We calculated the maximum gap near the Fermi level, distance to the site's neighbours and change in volume per atom of 7 point defects in crystals that contain hafnium with PBEsol, using VASP, and collected the results in the table.

```
crystal,crystal structure,defect,max. gap near the Fermi level (eV),mean distance to neighbours (Å),change in volume (%)
HfC,P6_3mc,"Sb-doped, cell of 32 atoms",0.4,2.4062,9.00
HfGeO4,Cmmm,"25% F, −0.8% biaxial strain in the (010) plane",2.1,2.0770,-0.05
Ba3Hf2SnO9,P4/mmm,11.1% N,2.1,2.1151,1.27
SrHfO3,Pnma,8.33% P,2.5,2.5114,7.54
ZrHf3O8,I-42m,"Ti-doped, cell of 24 atoms",3.4,1.8795,-0.26
HfO2,P4_2/nmc,25% Sc,3.7,2.1951,-1.96
HfSiO4,I4_1/amd,25% Na,4.8,2.3439,3.50
```

Where the change in volume per atom is larger, the distance to the site's neighbours is usually larger too. HfO2 with 25% Sc and HfGeO4 with 25% F break the rule: HfGeO4 with 25% F has a larger change in volume per atom (-0.05 % against -1.96 %) and still a smaller distance to the site's neighbours (2.0770 Å against 2.1951 Å). The largest distance to the site's neighbours in the table belongs to SrHfO3 with 8.33% P (2.5114 Å), the smallest to Ti-doped ZrHf3O8 (1.8795 Å).